Tabulated are calculated minimum direct gaps (GLLB-SC, GPAW) for 7 crystals of space group Cm. Geometries come from an earlier relaxation with PBE. Unlike the other columns, the mean atomic mass is fixed by the formula alone.

```
crystal    minimum direct gap (eV)  mean atomic mass (u)
Si3Ge13                       0.33                 64.28
Cd5Te3Se2                     1.02                110.28
Al5InSb6                      1.43                 81.69
Zn2SeS                        2.67                 60.45
GaInO3                        2.91                 46.51
Ga3InO6                       3.80                 42.00
ZrHf2GeO8                     4.99                 54.07
```

Crystals with a larger minimum direct gap mostly have a lower mean atomic mass. Compared with Si3Ge13, Cd5Te3Se2 has a larger minimum direct gap, 1.02 eV against 0.33 eV, but a higher mean atomic mass, 110.28 u against 64.28 u. The mean minimum direct gap is 3.90 eV for the 3 crystals that contain oxygen and 1.36 eV for all others.